The following table gives 10 crystals that contain iron together with their net spin moment per atom and density of states near the Fermi level, as obtained from OFR2 calculations run in VASP. The structures themselves come from an earlier relaxation with r2SCAN, not from the method used for the properties. Unlike the other columns, the mean atomic mass needs no calculation of this kind, since it is fixed by the formula.

```
crystal                mean atomic mass (u)  net moment per atom (μB)  DOS within 0.2 eV of the Fermi level (states/eV per atom)
Fe7Cu (Fm-3m)                          56.8                       2.3                                                        0.9
SrYFe2O5 (P4/mmm)                      40.9                       0.8                                                        0.4
MnFe7 (Fm-3m)                          55.7                       2.8                                                        1.0
TaFePb2O6 (P4/mmm)                     74.7                       0.4                                                        0.2
Fe7Ni (Fm-3m)                          56.2                       2.4                                                        1.1
Ba2Fe2H2Se2O (I4/mmm)                  62.5                       0.9                                                        0.3
Al3Fe4 (I4/mmm)                        43.5                       1.2                                                        0.4
Ba2Fe2Se2OF2 (I4/mmm)                  66.5                       0.9                                                        0.3
TlFeAg2S4 (I-4)                        75.5                       0.6                                                        0.3
Fe7Ru (Fm-3m)                          61.5                       2.4                                                        1.4
```

Crystals with a higher density of states near the Fermi level tend to have a larger net spin moment per atom as well, although the trend is not strict. Not every pair follows this pattern. Compare SrYFe2O5 and Ba2Fe2H2Se2O: SrYFe2O5 has the higher density of states near the Fermi level, 0.4 states/eV per atom to 0.3 states/eV per atom, and still its net spin moment per atom, 0.8 μB, is smaller than the 0.9 μB of Ba2Fe2H2Se2O. The net spin moment per atom is largest for MnFe7 (2.8 μB) and smallest for TaFePb2O6 (0.4 μB).